### Calculated surface energy and mean nearest-neighbour distance for films that contain silicon

The table below lists surface energy and mean nearest-neighbour distance for 21 films that contain silicon. All values were calculated with PET-OMAD-S in UPET.

\begin{tabular}{lrrrr}
\hline
crystal & crystal structure & film & surface energy (J/m²) & mean nearest-neighbour distance (Å) \\
\hline
GeSiC2(11-20) & R3m & 7.9 Å & 2.065 & 1.70 \\
SiGeO4(010) & Cmmm & 9.2 Å & 1.198 & 1.80 \\
Ga2CuSiN4(11-20) & P-6m2 & 8.0 Å & 1.756 & 1.83 \\
HfSiO4(010) & Cmmm & 13.0 Å & 1.295 & 1.84 \\
WSiC2(11-20) & R3m & 4.6 Å & 2.264 & 1.87 \\
Si3C(11-20) & R3m & 6.7 Å & 1.053 & 1.98 \\
FeNiSi2(001) & P2\_1 & 8.9 Å & 2.891 & 2.25 \\
CoSi2(110) & fluorite & 5.6 Å & 1.946 & 2.27 \\
TiPtSi2(100) & Pmn2\_1 & 4.0 Å & 1.374 & 2.43 \\
TiTaSi4(110) & C2/m & 10.3 Å & 1.994 & 2.48 \\
HfSi2(001) & Cmcm & 3.6 Å & 1.780 & 2.50 \\
W2MoSi6(001) & C222 & 19.9 Å & 1.889 & 2.52 \\
MoSiGe(110) & I4mm & 4.6 Å & 1.878 & 2.52 \\
TiWSi4(010) & Amm2 & 5.0 Å & 2.150 & 2.53 \\
MoSi2(001) & I4/mmm & 3.9 Å & 2.407 & 2.53 \\
ZrSiS(100) & P4/nmm & 8.9 Å & 1.761 & 2.54 \\
HfSi(001) & Pnma & 5.2 Å & 2.307 & 2.54 \\
TiSi(010) & Cmmm & 4.2 Å & 1.253 & 2.57 \\
TiTaSi2(11-20) & P-6m2 & 4.4 Å & 1.977 & 2.58 \\
SrAl2Si2(11-20) & P-3m1 & 6.3 Å & 0.900 & 2.60 \\
Si2Ge3Sn6Pb(100) & C2 & 13.3 Å & 0.806 & 2.65 \\
\hline
\end{tabular}

The surface energy of FeNiSi2(001) is the highest here, 2.891 J/m². The surface energy of Si2Ge3Sn6Pb(100) is the lowest, 0.806 J/m². I see no clear relation between mean nearest-neighbour distance and surface energy in this table. With 2.54 Å and 2.57 Å, HfSi(001) and TiSi(010) are close in mean nearest-neighbour distance. In surface energy they are not, at 2.307 J/m² against 1.253 J/m².